## Computed values of density of states near the Fermi level, distance to the site's neighbours and substitution energy for phosphorus-doped crystals

The density of states near the Fermi level, distance to the site's neighbours and substitution energy of 7 phosphorus-doped crystals were obtained from r2SCAN calculations run in VASP 6.6.1, and the results are tabulated here.

| crystal | crystal structure | defect | DOS within 0.4 eV of the Fermi level (states/eV per atom) | mean distance to neighbours (Å) | substitution energy (eV) |
|---|---|---|---|---|---|
| In2TeSe | R-3m | P-doped, cell of 28 atoms | 0.42 | 2.81 | 0.6 |
| HfNbC2 | P-6m2 | P-doped, cell of 36 atoms | 0.34 | 2.48 | 0.5 |
| Nb3AlCN3 | Pmm2 | P-doped, cell of 32 atoms | 0.33 | 2.40 | 1.6 |
| ThB2C | R-3m | P-doped, cell of 24 atoms | 0.31 | 1.69 | 0.9 |
| Si3C | R-3m | P-doped, cell of 32 atoms | 0.14 | 2.32 | -0.5 |
| TaNb3N4 | Cm | P-doped, cell of 24 atoms | 0.13 | 2.36 | 2.8 |
| Si5Ge2C3 | Cm | P-doped, cell of 30 atoms | 0.12 | 1.83 | 0.3 |

- Crystals with a higher density of states near the Fermi level mostly had a larger distance to the site's neighbours as well.
- One counterexample was P-doped ThB2C, whose density of states near the Fermi level of 0.31 states/eV per atom was higher than that of P-doped TaNb3N4, at 0.13 states/eV per atom. Its distance to the site's neighbours, 1.69 Å, was nevertheless smaller than the 2.36 Å found for P-doped TaNb3N4.
- The largest distance to the site's neighbours in the table, 2.81 Å, was found for P-doped In2TeSe. The smallest, 1.69 Å, was found for P-doped ThB2C.

Defect energies were for neutral defects, with atoms exchanged with the pure elements.